## Crystals of three elements: mean nearest-neighbour distance and minimum direct gap

Listed are 8 crystals of three elements with their mean nearest-neighbour distance and minimum direct gap, as calculated with r2SCAN in VASP. Mean atomic masses derive from the formulas, not from the calculations.

\begin{tabular}{lrrr}
\hline
crystal & mean nearest-neighbour distance (Å) & minimum direct gap (eV) & mean atomic mass (u) \\
\hline
AlB2N3 (P3m1) & 1.5925 & 4.884 & 15.1 \\
TaIrSi (half-Heusler) & 2.5641 & 1.757 & 133.8 \\
Al2SiO5 (Pnma) & 1.6771 & 6.139 & 20.3 \\
Y2Si2O7 (P2\_1/c) & 1.7416 & 5.670 & 31.5 \\
Cs2SiF6 (Fm-3m) & 2.0312 & 8.130 & 45.3 \\
Mg4Se3S (P-43m) & 2.5074 & 3.405 & 45.8 \\
KAgI2 (P-3m1) & 3.2046 & 2.949 & 100.2 \\
TiGeO3 (cubic perovskite) & 2.0886 & 2.460 & 33.7 \\
\hline
\end{tabular}

In most cases the minimum direct gap is smaller where the mean nearest-neighbour distance is larger. Cs2SiF6 departs from this: its mean nearest-neighbour distance is larger than that of AlB2N3 (2.0312 Å against 1.5925 Å), yet its minimum direct gap is larger (8.130 eV against 4.884 eV). The largest minimum direct gap, 8.130 eV, belongs to Cs2SiF6, the smallest, 1.757 eV, to TaIrSi. The mean minimum direct gap is 5.424 eV for the 4 crystals that contain silicon and 3.425 eV for the remainder.